So what we're looking at is gap between filled and empty levels, outward shift of the neighbours and maximum shift of a host atom for 10 selenium vacancies, all calculated with r2SCAN in VASP.

| crystal | crystal structure | defect | gap between filled and empty levels (eV) | mean outward shift of neighbours (Å) | max. shift of a host atom (Å) |
|---|---|---|---|---|---|
| Cd3Se2S | P3m1 | Se vacancy (site 1 of 4), cell of 35 atoms | 1.347 | -0.499 | 0.775 |
| BeSe | zinc blende | Se vacancy, cell of 31 atoms | 2.316 | -0.150 | 0.150 |
| In2CdSe4 | P-42m | Se vacancy, cell of 27 atoms | 1.506 | -0.115 | 0.544 |
| CdHgTeSe | Pmm2 | Se vacancy, cell of 31 atoms | 0.868 | -0.074 | 0.895 |
| Zn2Cd2Se3S | Pm | Se vacancy (site 3 of 3), cell of 31 atoms | 1.711 | -0.068 | 0.967 |
| Cd2HgTe2Se | P3m1 | Se vacancy, cell of 23 atoms | 0.718 | -0.048 | 0.790 |
| ZrSeO | P4/nmm | Se vacancy, cell of 23 atoms | 0.258 | -0.036 | 0.115 |
| RuSe2 | Pa-3 | Se vacancy, cell of 23 atoms | 0.370 | -0.009 | 0.331 |
| Zn4Te2SeS | P-42m | Se vacancy, cell of 31 atoms | 1.918 | 0.004 | 0.738 |
| Cu3PSe4 | Pmn2_1 | Se vacancy (site 3 of 3), cell of 31 atoms | 0.393 | 0.392 | 0.680 |

Among these crystals, the Se vacancy in Zn2Cd2Se3S has the largest maximum shift of a host atom, 0.967 Å, while the Se vacancy in ZrSeO has the smallest, 0.115 Å. Gap between filled and empty levels and maximum shift of a host atom don't seem to be connected in any clear way for these crystals. For the maximum shift of a host atom, the 5 crystals that contain cadmium give a mean of 0.794 Å, and all the others a mean of 0.403 Å.